Computed ionisation energy, band gap and electron affinity across sheets that contain tin

The table below lists the ionisation energy, band gap and electron affinity of 7 sheets that contain tin. All values were calculated with PBEsol in GPAW. The structures used here had been relaxed beforehand with a different method, PBE+D3(BJ).

| crystal | form | ionisation energy (eV) | band gap (eV) | electron affinity (eV) |
|---|---|---|---|---|
| SnO | 4 layers | 4.29 | 0.24 | 4.050 |
| PtSnSe4 | single layer | 5.46 | 0.76 | 4.701 |
| BaSnF4 | 2 layers | 5.61 | 3.31 | 2.300 |
| PtSnS4 | 3 layers | 6.01 | 1.02 | 4.998 |
| SnSeS | 2 layers | 6.10 | 0.77 | 5.331 |
| TiSn2S6 | 2 layers | 6.37 | 0.41 | 5.955 |
| HfSnS4 | 2 layers | 6.52 | 0.23 | 6.289 |

As a rule, where the electron affinity is larger, the ionisation energy is higher too. The tendency does not hold for SnO compared with BaSnF4. With 4.050 eV its electron affinity is larger than the 2.300 eV of BaSnF4, while its ionisation energy of 4.29 eV is lower than 5.61 eV.